## Data on crystals of space group I-42m: minimum direct gap and effective electron mass

The values in this table are calculated minimum direct gap and effective electron mass for 6 crystals of space group I-42m, obtained with PBEsol as implemented in VASP. Geometries were taken from a prior relaxation with PBE.

| crystal | minimum direct gap (eV) | electron mass (mₑ) |
|---|---|---|
| LaLuAl2O6 | 3.779 | 0.7 |
| BaCaZr2O6 | 3.608 | 1.0 |
| K3PS4 | 2.599 | 0.5 |
| Ag3PS4 | 1.087 | 0.2 |
| Zr3HfS8 | 1.069 | 0.2 |
| CaIn2Se4 | 1.034 | 0.2 |

The minimum direct gap and the effective electron mass tend to rise together: a larger minimum direct gap usually goes with a larger effective electron mass. Compare LaLuAl2O6 and BaCaZr2O6: the minimum direct gap is 3.779 eV for LaLuAl2O6 and 3.608 eV for BaCaZr2O6, while the effective electron mass is 0.7 mₑ and 1.0 mₑ. So the crystal with the larger minimum direct gap here has the smaller effective electron mass. The 3 crystals that contain sulfur have a mean effective electron mass of 0.3 mₑ, the others one of 0.6 mₑ.